The following table gives calculated elastic constant C13 and density for 10 crystals that contain chlorine. The calculations used r2SCAN and were carried out with VASP.

```
crystal      structure  C13 (GPa)  density (g/cm³)
Mg4AsCl5         P-62m       15.6            2.336
KClO3              R3m       16.3            2.558
Mg4AsBr3Cl2      P-62m       14.4            3.035
RbClO3             R3m       15.2            3.277
KTlCl2           P-3m1       16.3            4.062
CsGeI2Cl        P4/mmm       11.9            4.336
Cu2HgCl4         I-42m       16.6            4.650
KPb2PCl2         P-6m2       22.9            5.308
ThNCl           P4/nmm       61.4            7.981
LuBi2ClO4       P4/mmm       32.5            8.721
```

Values of the elastic constant C13 lie between 11.9 GPa, for CsGeI2Cl, and 61.4 GPa, for ThNCl. As a tendency, the density is higher for crystals whose elastic constant C13 is higher.

One case that departs from this is KClO3, whose elastic constant C13 of 16.3 GPa exceeds the 11.9 GPa of CsGeI2Cl, while its density of 2.558 g/cm³ is lower than the 4.336 g/cm³ of CsGeI2Cl. Another exception is found for Mg4AsCl5 and Mg4AsBr3Cl2. Of the two, Mg4AsCl5 has the higher elastic constant C13, at 15.6 GPa against 14.4 GPa, while its density (2.336 g/cm³) is lower than that of Mg4AsBr3Cl2 (3.035 g/cm³).